Crystals that contain chlorine: mean nearest-neighbour distance and band gap

For 8 crystals that contain chlorine, the table gives the mean nearest-neighbour distance and band gap. The calculations used PBEsol as implemented in VASP 6.6.1. The mean atomic mass is not a calculated result. It follows from the formula.

| crystal | mean nearest-neighbour distance (Å) | mean atomic mass (u) | band gap (eV) |
|---|---|---|---|
| SnPbSbCl (Amm2) | 2.993 | 121 | 0.000 |
| Cu4I3Cl (P-43m) | 2.432 | 84 | 0.898 |
| Cs2AlTlCl6 (P4/mmm) | 2.748 | 71 | 0.000 |
| Cu4BrCl3 (P4/mmm) | 2.728 | 55 | 0.000 |
| SrCl2 (I4_1/amd) | 2.866 | 53 | 5.495 |
| K3InCl6 (Fm-3m) | 2.803 | 44 | 3.684 |
| CsClO3 (Pnma) | 1.823 | 43 | 5.557 |
| Li5PS4Cl2 (Amm2) | 2.218 | 22 | 2.630 |

There is a tendency for the mean atomic mass to decrease as the band gap increases. The tendency does not hold for Cu4I3Cl and Cu4BrCl3. Although the band gap of Cu4I3Cl is larger (0.898 eV against 0.000 eV), its mean atomic mass is higher (84 u against 55 u). SrCl2 and Li5PS4Cl2 likewise depart from the trend. Of the two, SrCl2 has the larger band gap (5.495 eV and 2.630 eV). The mean atomic mass of SrCl2 (53 u) is nonetheless higher than that of Li5PS4Cl2 (22 u).